On the minimum direct gap, ionisation energy and electron affinity of films with (001) faces that contain sulfur

This table holds calculated minimum direct gap, ionisation energy and electron affinity for 6 films with (001) faces that contain sulfur, obtained with r2SCAN in VASP 6.6.1. Before these calculations, the crystal structures were relaxed with PBE.

| crystal | crystal structure | film | minimum direct gap (eV) | ionisation energy (eV) | electron affinity (eV) |
|---|---|---|---|---|---|
| MgS(001) | rock salt | 13.1 Å | 3.80 | 5.78 | 2.42 |
| KSbS2(001) | C2/c | 14.8 Å | 1.64 | 4.93 | 3.29 |
| PbS(001) | rock salt | 9.0 Å | 1.26 | 4.65 | 3.39 |
| Si5S2O8(001) | – | 9 Å, S at the surface | 3.36 | 7.38 | 4.06 |
| PtSiS(001) | P2_13 | 11.7 Å | 0.85 | 5.67 | 4.94 |
| Ge5S2O8(001) | – | 9 Å, S at the surface | 1.90 | 7.24 | 5.35 |

Of all entries, the ionisation energy was highest for Si5S2O8(001) (7.38 eV) and lowest for PbS(001) (4.65 eV). As a tendency, crystals with a higher ionisation energy also showed a larger minimum direct gap. Si5S2O8(001) and MgS(001) went against this. Si5S2O8(001) had the higher ionisation energy, 7.38 eV against 5.78 eV, but its minimum direct gap, 3.36 eV, was smaller than the 3.80 eV of MgS(001).